# Computed values of density of states near the Fermi level, outward shift of the neighbours and maximum shift of a host atom for zinc vacancies

This table records the density of states near the Fermi level, outward shift of the neighbours and maximum shift of a host atom calculated for 12 zinc vacancies. VASP 6.6.1 was used with PBEsol throughout.

```
crystal    crystal structure                                                defect  DOS within 0.4 eV of the Fermi level (states/eV per atom)  mean outward shift of neighbours (Å)  max. shift of a host atom (Å)
Zn3Pd                  P-6m2  Zn vacancy (next to 3 Pd and 9 Zn), cell of 35 atoms                                                      0.373                                   0.0                          0.073
ZnNi2Ge              Heusler                          Zn vacancy, cell of 31 atoms                                                      0.539                                   0.0                          0.046
ZnSnAs2                  R3m                          Zn vacancy, cell of 27 atoms                                                      0.216                                  −0.3                          0.264
Mn2ZnTe3               P-3m1                          Zn vacancy, cell of 23 atoms                                                      0.585                                   0.0                          0.043
Zn2AgAu              Heusler                          Zn vacancy, cell of 31 atoms                                                      0.258                                  −0.1                          0.172
Mg2ZnCuO4              P-6m2                          Zn vacancy, cell of 31 atoms                                                      0.246                                   0.1                          0.218
ZnAu               CsCl type                          Zn vacancy, cell of 31 atoms                                                      0.247                                  −0.1                          0.053
ScTaZnRe               F-43m                          Zn vacancy, cell of 31 atoms                                                      0.657                                  −0.1                          0.131
ZnCuO2                  P3m1                          Zn vacancy, cell of 35 atoms                                                      0.795                                   0.2                          0.398
LuZnCuAs2               P3m1                          Zn vacancy, cell of 29 atoms                                                      0.200                                  −0.1                          0.144
ZnRu2Ge               P4/mmm                          Zn vacancy, cell of 31 atoms                                                      0.972                                   0.0                          0.086
ZnNi                  P4/mmm                          Zn vacancy, cell of 31 atoms                                                      0.407                                   0.0                          0.057
```

The maximum shifts of a host atom did not follow the densities of states near the Fermi level in any clear way. The maximum shift of a host atom ranged from 0.043 Å for the Zn vacancy in Mn2ZnTe3 to 0.398 Å for the Zn vacancy in ZnCuO2.